The table lists 9 films with (110) faces with their surface energy and mean nearest-neighbour distance, calculated with CHGNet 0.3.0 in the chgnet package.

```
crystal       crystal structure    film  surface energy (J/m²)  mean nearest-neighbour distance (Å)
Si2N2O(110)              Cmc2_1  18.8 Å                  1.568                               1.6735
NbAlRu2(110)             P4/mmm   8.7 Å                  1.201                               2.5722
ZnBeO2(110)               I-42d   7.5 Å                  0.811                               1.6916
MgZnO2(110)              P4/mmm   8.5 Å                  0.575                               2.1182
MgGeP2(110)               I-42d   4.1 Å                  0.483                               2.3332
CrAu4(110)                 I4/m  13.8 Å                  0.386                               2.7866
ZnTe(110)           zinc blende  13.1 Å                  0.088                               2.6383
SnPbTe2(110)             P4/mmm  12.7 Å                  0.051                               3.0455
TaTe4(110)               P4/mcc  13.8 Å                  0.005                               2.8482
```

Comparing any two crystals, the one with the higher surface energy usually has the smaller mean nearest-neighbour distance. The tendency does not hold for NbAlRu2(110) and MgZnO2(110). Although NbAlRu2(110) has the higher surface energy, 1.201 J/m² compared with 0.575 J/m², its mean nearest-neighbour distance of 2.5722 Å is larger than the 2.1182 Å of MgZnO2(110). The 3 crystals that contain tellurium have a mean surface energy of 0.048 J/m², the others one of 0.837 J/m².